Calculations with r2SCAN in the unnamed plane-wave code supply the effective electron mass, mean nearest-neighbour distance, band gap and formation energy of the 8 crystals of space group P4/mmm that contain oxygen gathered in the following table.

| crystal | electron mass (mₑ) | mean nearest-neighbour distance (Å) | band gap (eV) | formation energy (eV/atom) |
|---|---|---|---|---|
| Ba3ZrHf2O9 | 0.547 | 2.2633 | 3.88 | -3.636 |
| Sr2ZrSnO6 | 0.335 | 2.2067 | 3.42 | -3.006 |
| Ba2InSbO6 | 0.250 | 2.1841 | 0.44 | -2.342 |
| Ba3ZrTi2O9 | 0.712 | 2.1683 | 2.17 | -3.454 |
| ZrAl2PbO6 | 0.751 | 1.9864 | 2.11 | -2.758 |
| SrZrAl2O6 | 0.650 | 1.9789 | 2.13 | -3.227 |
| CaHfAl2O6 | 0.597 | 1.9621 | 2.65 | -3.193 |
| SrTiAl2O6 | 0.995 | 1.9592 | 0.55 | -2.879 |

In general, a larger band gap goes with a lower formation energy, though not in every case. For Sr2ZrSnO6, the band gap of 3.42 eV exceeds the 2.17 eV of Ba3ZrTi2O9, yet its formation energy is higher, -3.006 eV/atom against -3.454 eV/atom, contrary to the trend. For the 5 crystals that contain zirconium, the band gap averages 2.74 eV, whereas the other crystals average 1.21 eV. Calculations of this kind do not show whether all of these crystals can be made, and some of them exist only on paper.